Calculations were carried out with SIESTA 5.4.2 at the PBEsol level for 8 single layers. The band gap and effective hole mass obtained are listed below.

| crystal | band gap (eV) | hole mass (mₑ) |
|---|---|---|
| B2SeC | 0.63 | 0.3 |
| B6Se2C3S | 0.98 | 0.3 |
| Al2GaIn3O6 | 0.92 | 1.0 |
| LaSnSbTe4 | 0.71 | 0.3 |
| ScSnSbTe4 | 0.65 | 0.2 |
| YSnSbTe4 | 0.63 | 0.2 |
| Mo2TeS3 | 1.58 | 0.7 |
| B2CS | 1.32 | 0.4 |

Crystals with a larger band gap tend to have a larger effective hole mass as well. Not every pair fits. For B2CS the band gap is 1.32 eV and the effective hole mass is 0.4 mₑ. For Al2GaIn3O6 they are 0.92 eV and 1.0 mₑ. The effective hole mass of B2CS is smaller, although its band gap is larger. The 3 crystals that contain tin have a mean effective hole mass of 0.2 mₑ, while the mean for the others is 0.5 mₑ.